The entries in the table are the band gaps of 14 crystals of four elements, computed with optB88-vdW+U in VASP. The geometries entering these calculations come from an earlier relaxation with PBEsol. The column with the mean atomic mass is taken from the formula of each crystal rather than computed.

```
crystal,structure,mean atomic mass (u),band gap (eV)
GdYSc2O6,Pmn2_1,43.2,4.458
MgZnGe2O6,R3,33.1,3.296
ZrHfTi2O8,Pmmm,41.1,2.459
MgZnSn2O6,R3,42.3,2.299
CaZnSO,Pmm2,38.4,2.145
Ca2Zn2S3O,Pmm2,40.4,1.891
HfTi2SiO8,Pmmm,35.9,1.722
Ca2Zn2SO3,Pmm2,36.4,1.642
ZnHgSeS,R3m,94.3,0.272
HgSn2Te2Se,I4/mmm,128.7,0.000
HgPb2Te2Se,I4/mmm,158.2,0.000
Zn3Hg3SeS5,P3m1,86.4,0.000
Eu2HgTe2Se,I4/mmm,139.8,0.000
Gd4BiSbO4,P4/mmm,102.4,0.000
```

If we separate the 5 crystals that contain selenium from the others, their mean band gap is 0.054 eV against 2.212 eV. Crystals with a larger band gap tend to have a lower mean atomic mass, although the trend is not without exceptions. The trend does not hold for GdYSc2O6 and HfTi2SiO8. With 4.458 eV, GdYSc2O6 has the larger band gap (against 1.722 eV for HfTi2SiO8), but its mean atomic mass is higher: 43.2 u against 35.9 u.